Crystals that contain aluminium: minimum direct gap and effective hole mass

In this exercise we work with 6 crystals that contain aluminium, whose minimum direct gap and effective hole mass were computed at the PBEsol+U level in VASP 6.6.1. Before these calculations, all structures were relaxed with a different method, PBEsol. Unlike the other columns, the mean atomic mass comes from the chemical formula, not from the calculations.

| crystal | structure | mean atomic mass (u) | minimum direct gap (eV) | hole mass (mₑ) |
|---|---|---|---|---|
| AlCuSn2P4 | I-4 | 56.5 | 0.85 | 0.2 |
| Zn2AlIn3O8 | R-3m | 45.0 | 1.72 | 1.4 |
| LuAl2GaO6 | Cm | 39.5 | 3.22 | 2.3 |
| Zn2AlGa3O8 | R-3m | 35.4 | 3.08 | 2.1 |
| Sc3Zn2AlO8 | R-3m | 30.0 | 3.44 | 1.0 |
| Al3NO3 | R-3m | 20.4 | 4.09 | 1.0 |

As a rule, though not without exceptions, a higher mean atomic mass goes with a smaller minimum direct gap in this table. Compare LuAl2GaO6 with Zn2AlGa3O8. With 39.5 u against 35.4 u, LuAl2GaO6 has the higher mean atomic mass, and still its minimum direct gap is larger: 3.22 eV against 3.08 eV. Keep in mind that some of these crystals exist only on paper, and calculations like these do not tell us whether all of them can be made.